## Minimum direct gaps in a set of crystals that contain lead

Below are the minimum direct gaps of 12 crystals that contain lead. We calculated them with HSE06, using VASP. The geometries come from an earlier relaxation with PBEsol. The mean atomic mass is not a calculated result. It follows directly from the formula.

| crystal | minimum direct gap (eV) | mean atomic mass (u) |
|---|---|---|
| CdPbTe2 (P-4m2) | 1.71 | 143.7 |
| Cd2PbTe3 (P3m1) | 1.86 | 135.8 |
| HgPbS2 (P-4m2) | 1.67 | 118.0 |
| MgPbTeSe (R3m) | 1.46 | 109.5 |
| PbBrF (P4/nmm) | 3.54 | 102.0 |
| PbCl2 (Pnma) | 5.04 | 92.7 |
| Ta2Sn2Pb4O13 (Imm2) | 3.00 | 77.9 |
| PbTiO3 (P6_3/mmc) | 3.34 | 60.6 |
| SrTi2PbO6 (P4/mmm) | 3.39 | 48.7 |
| V2PbO6 (Pnma) | 3.26 | 45.0 |
| PbS2O5 (P2_1/c) | 5.15 | 43.9 |
| Ca2TiPbO6 (Fm-3m) | 3.77 | 43.1 |

Of all the crystals here, PbS2O5 has the largest minimum direct gap: 5.15 eV. At the other end sits MgPbTeSe, with 1.46 eV. On the whole, a crystal with a larger minimum direct gap has a lower mean atomic mass. This is a tendency, not a law.

Compare PbCl2 and V2PbO6. PbCl2 has the larger minimum direct gap, 5.04 eV against 3.26 eV. But its mean atomic mass, 92.7 u, is higher than the 45.0 u of V2PbO6. 3 crystals in the table contain tellurium. Their mean minimum direct gap is 1.68 eV. The rest average 3.57 eV. Bear in mind that some of these crystals exist only on paper. Calculations of this kind cannot show which ones can be made.